Collected below are the outward shift of the neighbours and maximum shift of a host atom of 13 point defects in crystals that contain zinc, obtained from Stillinger-Weber calculations carried out with LAMMPS.

| crystal | crystal structure | defect | mean outward shift of neighbours (Å) | max. shift of a host atom (Å) |
|---|---|---|---|---|
| Zn4SeS3 | P3m1 | S vacancy (site 3 of 3), cell of 31 atoms | -0.02 | 0.030 |
| Zn6TeSe3S2 | P3m1 | S-on-Se antisite (site 1 of 3), cell of 36 atoms | -0.07 | 0.096 |
| ZnCdHgS3 | P3m1 | Cd vacancy (site 2 of 2), cell of 35 atoms | -0.01 | 0.121 |
| CdZnS2 | P3m1 | Zn vacancy, cell of 35 atoms | -0.19 | 0.704 |
| Zn2TeS | P3m1 | Te vacancy (site 3 of 3), cell of 35 atoms | -0.11 | 0.165 |
| ZnHgSe2 | R3m | Hg-on-Zn antisite, cell of 28 atoms | 0.13 | 0.133 |
| Zn5CdTe3S3 | P3m1 | Te vacancy (next to 4 Zn), cell of 35 atoms | -0.10 | 0.150 |
| Zn2SeS | P-4m2 | Zn vacancy, −0.8% biaxial strain in the (001) plane, cell of 31 atoms | -0.27 | 0.355 |
| ZnS | zinc blende | S vacancy, cell of 31 atoms | -0.06 | 0.057 |
| ZnTe | wurtzite | Zn vacancy, cell of 35 atoms | -0.40 | 0.411 |
| ZnCdTe2 | P-4m2 | Zn vacancy, cell of 31 atoms | -0.42 | 0.429 |
| Zn2Hg2Te3S | Pm | S-on-Te antisite (site 2 of 3), cell of 32 atoms | -0.19 | 0.215 |
| Zn2TeSe | P-4m2 | Se-on-Te antisite, cell of 32 atoms | -0.13 | 0.131 |

A larger outward shift of the neighbours generally goes along with a smaller maximum shift of a host atom in this table. Counter to this trend, the outward shift of the neighbours of the Hg-on-Zn antisite in ZnHgSe2 (0.13 Å) is larger than that of the S-on-Se antisite in Zn6TeSe3S2 (-0.07 Å), and yet the maximum shift of a host atom of the Hg-on-Zn antisite in ZnHgSe2 (0.133 Å) is larger than that of the S-on-Se antisite in Zn6TeSe3S2 (0.096 Å). A mean maximum shift of a host atom of 0.351 Å holds for the 4 crystals that contain cadmium, and one of 0.177 Å for all other entries. No crystal in the table exceeds the Zn vacancy in CdZnS2 in maximum shift of a host atom (0.704 Å), and none falls below the S vacancy in Zn4SeS3 (0.030 Å).